# Minimum direct gap and static permittivity of crystals that contain sulfur

Quantum ESPRESSO calculations at the PBEsol level supplied the minimum direct gap and static permittivity of the 8 crystals that contain sulfur collected here.

```
crystal	minimum direct gap (eV)	static relative permittivity
La2SO2 (P-3m1)	3.15	16.1
Ba3SeS2 (P-6m2)	2.13	13.5
SrS2 (I4/mcm)	1.83	10.2
Zn3Se2S (P3m1)	1.33	9.9
CsAg2PS4 (I-42m)	1.77	9.7
CuBS2 (I-42d)	1.62	9.7
MgZn3S4 (P3m1)	2.23	8.4
BaS (zinc blende)	3.33	6.6
```

As far as this table goes, static permittivity and minimum direct gap appear unrelated. BaS has the lowest static permittivity in the set, 6.6, while that of La2SO2 is the highest, at 16.1.